**Table of maximum atomic spin moment, density of states near the Fermi level and work function for films that contain iron**

We computed the maximum atomic spin moment, density of states near the Fermi level and work function of 14 films that contain iron with BLYP in SIESTA. The values are listed below. We did not relax the structures again. They had already been relaxed with PBEsol.

| crystal | crystal structure | film | max. spin moment of an atom (μB) | DOS within 0.2 eV of the Fermi level (states/eV per atom) | work function (eV) |
|---|---|---|---|---|---|
| FeCoPt2(110) | Pmmm | 4.3 Å | 3.1 | 1.1 | 4.66 |
| Fe3Si(110) | Fm-3m | 3.9 Å | 2.7 | 1.1 | 4.16 |
| FeCo2NiB2(110) | Fmm2 | 3.6 Å | 2.7 | 1.0 | 3.99 |
| V2MnFe(110) | P4/mmm | 8.0 Å | 0.6 | 0.9 | 3.93 |
| Fe5Co(010) | Cmmm | 17.9 Å | 2.6 | 0.7 | 4.26 |
| FeCoNi(100) | I4mm | 6.1 Å | 2.9 | 1.0 | 3.75 |
| TiFeSb(110) | half-Heusler | 4.2 Å | 1.0 | 0.8 | 3.45 |
| AlFe2Co(110) | P4/mmm | 3.9 Å | 2.4 | 0.9 | 3.95 |
| FeNi2Pt(110) | Imma | 4.2 Å | 3.0 | 1.1 | 4.71 |
| FeCoSi(110) | – | 8 Å, Fe at the surface | 2.7 | 0.9 | 4.08 |
| MnFe3NiPt(110) | P4mm | 3.6 Å | 3.7 | 1.1 | 4.08 |
| FeNiPd(010) | Imm2 | 7.0 Å | 3.1 | 1.1 | 4.02 |
| FePd(110) | P4/mmm | 5.7 Å | 3.2 | 1.0 | 4.12 |
| MnFe6(100) | C2/m | 8.7 Å | 2.8 | 1.1 | 3.65 |

Looking down the table, one sees that the maximum atomic spin moment mostly follows the density of states near the Fermi level: crystals with a higher density of states near the Fermi level usually have a larger maximum atomic spin moment. A comparison of Fe3Si(110) with FePd(110) runs against this tendency: Fe3Si(110) has a higher density of states near the Fermi level (1.1 states/eV per atom against 1.0 states/eV per atom), and yet its maximum atomic spin moment, 2.7 μB, is smaller than the 3.2 μB of FePd(110).